# Films with (10-10) faces: band gap and ionisation energy

Below are 20 films with (10-10) faces with their band gap and ionisation energy. All values come from HSE06@PBE calculations run in GPAW. Structure relaxation was done earlier, with r2SCAN.

| crystal | crystal structure | film | band gap (eV) | ionisation energy (eV) |
|---|---|---|---|---|
| NaLaTe2(10-10) | R-3m | 6.6 Å | 2.18 | 4.670 |
| SiSn(10-10) | wurtzite | 11.0 Å, H-capped | 1.34 | 4.744 |
| SiGe(10-10) | P6_3mc | 6.8 Å, H-capped | 1.67 | 4.894 |
| GaAs(10-10) | wurtzite | 13.7 Å | 1.50 | 5.207 |
| BP(10-10) | wurtzite | 11.0 Å | 1.33 | 5.414 |
| SiC(10-10) | wurtzite | 13.4 Å, H-capped | 3.58 | 5.510 |
| ZnS(10-10) | P6_3mc | 4.4 Å | 1.80 | 5.668 |
| CdPbSeS(10-10) | P6_3mc | 10.7 Å | 2.13 | 5.747 |
| GaP(10-10) | wurtzite | 6.6 Å | 2.21 | 5.761 |
| ZnPbSeS(10-10) | P6_3mc | 3.4 Å | 2.18 | 5.768 |
| Ga2InP3(10-10) | P6_3mc | 3.4 Å | 2.77 | 5.806 |
| Cd3TeSe2(10-10) | P6_3mc | 3.8 Å | 2.23 | 5.828 |
| MgTe(10-10) | wurtzite | 11.9 Å | 3.24 | 6.274 |
| ZnSe(10-10) | wurtzite | 6.9 Å | 2.88 | 6.372 |
| HgSe(10-10) | P3_121 | 9.8 Å | 1.94 | 6.377 |
| CsCdBr3(10-10) | P6_3/mmc | 19.8 Å | 4.10 | 6.532 |
| AlN(10-10) | wurtzite | 16.2 Å | 4.06 | 6.558 |
| MgS(10-10) | wurtzite | 10.5 Å | 4.29 | 7.088 |
| MgZn2Cd3O6(10-10) | P31m | 5.1 Å | 2.79 | 7.109 |
| ZnO(10-10) | wurtzite | 5.6 Å | 2.98 | 7.310 |

The band gap and the ionisation energy tend to rise together: where the band gap is larger, the ionisation energy is usually higher. The tendency does not hold for SiC(10-10) and HgSe(10-10). With a band gap of 3.58 eV against 1.94 eV, SiC(10-10) still has an ionisation energy of 5.510 eV, which is lower than the 6.377 eV of HgSe(10-10). The mean band gap is 3.44 eV for the 3 crystals that contain magnesium and 2.40 eV for all others. Of all entries, MgS(10-10) reaches the largest band gap with 4.29 eV, while BP(10-10) stays at 1.33 eV, the smallest value listed. With a band gap of 2.18 eV for NaLaTe2(10-10) and 2.21 eV for GaP(10-10), the two are close in band gap, yet their ionisation energies differ clearly: 4.670 eV against 5.761 eV.